Elastic constant C12, maximum zone-centre phonon frequency without LO shift and lattice thermal conductivity at 300 K of crystals of space group I-42m: calculated values

This table contains 10 crystals of space group I-42m. Their elastic constant C12, maximum zone-centre phonon frequency without LO shift and lattice thermal conductivity at 300 K were computed in UPET with PET-OMAD-S. These calculations do not establish that all of the crystals can be made. Some of them exist only on paper.

| crystal | C12 (GPa) | max. phonon at Γ, no LO shift (cm⁻¹) | lattice thermal conductivity at 300 K (W/(m K)) |
|---|---|---|---|
| Cu3SbTe4 | 48 | 187.0 | 3.1 |
| TlCd2AgSe4 | 43 | 189.5 | 3.6 |
| InCd2AgSe4 | 46 | 201.2 | 3.1 |
| In4SbAsP2 | 44 | 296.9 | 13.8 |
| AlAgHg2Se4 | 49 | 335.3 | 0.6 |
| Zn2AlAgSe4 | 51 | 354.1 | 3.8 |
| Al4SbAs3 | 46 | 362.2 | 36.1 |
| Al4SbAsP2 | 54 | 395.1 | 30.6 |
| Al4As3P | 54 | 401.1 | 40.5 |
| Zn2AlCuS4 | 66 | 425.9 | 14.3 |

The maximum zone-centre phonon frequency without LO shift ranges from 187.0 cm⁻¹ for Cu3SbTe4 to 425.9 cm⁻¹ for Zn2AlCuS4. Crystals with a higher maximum zone-centre phonon frequency without LO shift tend to have a higher elastic constant C12 as well. This tendency is not followed by In4SbAsP2 and Cu3SbTe4. Although In4SbAsP2 has the higher maximum zone-centre phonon frequency without LO shift (296.9 cm⁻¹, compared with 187.0 cm⁻¹ for Cu3SbTe4), its elastic constant C12 of 44 GPa is lower than the 48 GPa of Cu3SbTe4. Averaged over the 6 crystals that contain aluminium, the maximum zone-centre phonon frequency without LO shift is 378.9 cm⁻¹, while the remaining crystals average 218.6 cm⁻¹.